Calculated ionisation energy, electron affinity and minimum direct gap of films that contain aluminium

The table lists the ionisation energy, electron affinity and minimum direct gap of 11 films that contain aluminium, calculated with PBEsol in CP2K. Structural relaxation preceded these calculations and was performed with r2SCAN.

```
crystal             crystal structure    film  ionisation energy (eV)  electron affinity (eV)  minimum direct gap (eV)
NbAlO4(001)                      C2/m  12.3 Å                     6.9                     3.7                     3.30
AlGaIn3P5(11-20)                  R3m   6.1 Å                     5.4                     4.8                     0.69
AlAs(11-20)                  wurtzite   6.0 Å                     5.4                     4.3                     1.36
Al2GaAs2P(11-20)                 P3m1   5.9 Å                     5.3                     4.9                     0.44
Al2PN(11-20)                      R3m   8.7 Å                     5.1                     4.4                     0.88
Al4GaSb2As3(11-20)                R3m   6.2 Å                     5.1                     5.0                     0.17
AlInCu2O4(10-10)                P-3m1  10.6 Å                     4.9                     4.7                     0.66
Li5AlO4(010)                     Pmmn   9.6 Å                     4.9                     1.7                     3.26
Al4GaSb5(100)                    Imm2   8.7 Å                     4.9                     4.2                     0.71
Al2InSb3(100)                   I-4m2   8.9 Å                     4.7                     4.1                     0.96
Al2B3As5(100)                      C2   8.2 Å                     4.5                     3.7                     0.78
```

In general, the electron affinity is smaller where the minimum direct gap is larger. Although AlAs(11-20) has a larger minimum direct gap than Al2B3As5(100) (1.36 eV and 0.78 eV), its electron affinity of 4.3 eV is larger than the 3.7 eV of Al2B3As5(100). Averaged over the 3 crystals that contain oxygen, the minimum direct gap is 2.41 eV. Over the other crystals it is 0.75 eV. Of the crystals listed, NbAlO4(001) has the largest minimum direct gap (3.30 eV) and Al4GaSb2As3(11-20) the smallest (0.17 eV).